Screening of crystals with the fluorite structure by volume per atom, density and Fermi velocity

Here are 11 crystals with the fluorite structure with their volume per atom, density and Fermi velocity. Every value was computed with SCAN, and the runs were done in VASP.

```
crystal,volume per atom (Å³),density (g/cm³),mean Fermi velocity (×10⁵ m/s)
TiH2,7.037,3.924,2.001
BiO2,13.536,9.854,2.820
SbO2,11.925,7.137,4.059
HfSi2,19.909,6.524,4.398
MoSi2,16.332,5.155,4.468
PO2,8.739,3.988,5.213
NiSi2,12.955,4.908,6.740
CoCu2,13.817,7.452,7.779
CoSi2,12.405,5.136,7.975
IrSn2,20.812,11.427,8.322
PtSn2,22.008,10.878,9.276
```

The density and the volume per atom follow each other fairly well. A higher density usually means a larger volume per atom. Compare BiO2 with HfSi2: the density is higher for BiO2 (9.854 g/cm³ against 6.524 g/cm³), while the volume per atom is smaller (13.536 Å³ against 19.909 Å³). Density is the mean atomic mass divided by the volume per atom. With the mass in u and the volume in Å³, multiplying by 1.6605 gives g/cm³.